Transverse speed of sound, Young's modulus, formation energy and elastic constant C11 of crystals of space group R-3m

Listed below are 7 crystals of space group R-3m together with their transverse speed of sound, Young's modulus, formation energy and elastic constant C11. These quantities were computed at the PET-MAD-S 1.6 level, and UPET 0.3.1 was used for all calculations.

\begin{tabular}{lrrrr}
\hline
crystal & transverse speed of sound (km/s) & Young's modulus (GPa) & formation energy (eV/atom) & C11 (GPa) \\
\hline
Lu2Y & 1.4 & 43 & 0.030 & 65.73 \\
KSn2As2 & 1.9 & 47 & -0.346 & 68.46 \\
ZnSnSe2 & 1.9 & 61 & -0.457 & 91.82 \\
W2Mo5 & 2.8 & 258 & -0.001 & 328.12 \\
Y2Sc5N7 & 5.5 & 345 & -2.113 & 364.37 \\
Ta2NbW2C5 & 3.2 & 366 & -0.341 & 460.83 \\
Zr2Hf2C3N & 4.0 & 378 & -1.351 & 423.77 \\
\hline
\end{tabular}

The lowest elastic constant C11 is obtained for Lu2Y, with 65.73 GPa, and the highest for Ta2NbW2C5, with 460.83 GPa. On the whole, crystals with a higher elastic constant C11 are found to have a higher Young's modulus. An exception is found for Ta2NbW2C5 and Zr2Hf2C3N. The elastic constant C11 of Ta2NbW2C5 is higher (460.83 GPa against 423.77 GPa), yet its Young's modulus is lower (366 GPa against 378 GPa).